The mean nearest-neighbour distance, work function and density of states near the Fermi level of 9 films that contain aluminium were obtained from PBE calculations performed with GPAW 26.7.0 and are collected in the table.

| crystal | crystal structure | film | mean nearest-neighbour distance (Å) | work function (eV) | DOS within 0.2 eV of the Fermi level (states/eV per atom) |
|---|---|---|---|---|---|
| Y2AlGe2Sn(100) | – | 10 Å, Y at the surface | 2.8621 | 3.1 | 0.50 |
| TaAl3(100) | I4/mmm | 7.7 Å | 2.7152 | 4.4 | 0.52 |
| TiAl(11-20) | WC type | 5.8 Å | 2.7138 | 3.4 | 0.71 |
| TiAl4Cu(100) | P4/nmm | 8.0 Å | 2.5271 | 3.7 | 0.52 |
| TiAl3Ni(001) | – | 10 Å, Ni at the surface | 2.5206 | 4.6 | 0.82 |
| Al2Co(001) | P2/m | 19.0 Å | 2.4920 | 4.4 | 0.59 |
| AlFe(110) | CsCl type | 6.1 Å | 2.4859 | 4.7 | 1.25 |
| Al3NiPt(11-20) | P3m1 | 8.3 Å | 2.4721 | 4.7 | 0.35 |
| Al4P2S3(11-20) | P-6m2 | 7.5 Å | 2.2908 | 5.5 | 0.50 |

The mean nearest-neighbour distance ranges from 2.2908 Å for Al4P2S3(11-20) to 2.8621 Å for Y2AlGe2Sn(100). The work function and the mean nearest-neighbour distance are found to change in opposite directions in most cases. TaAl3(100) goes against this: its work function is larger than that of TiAl4Cu(100) (4.4 eV against 3.7 eV), yet its mean nearest-neighbour distance is larger (2.7152 Å against 2.5271 Å).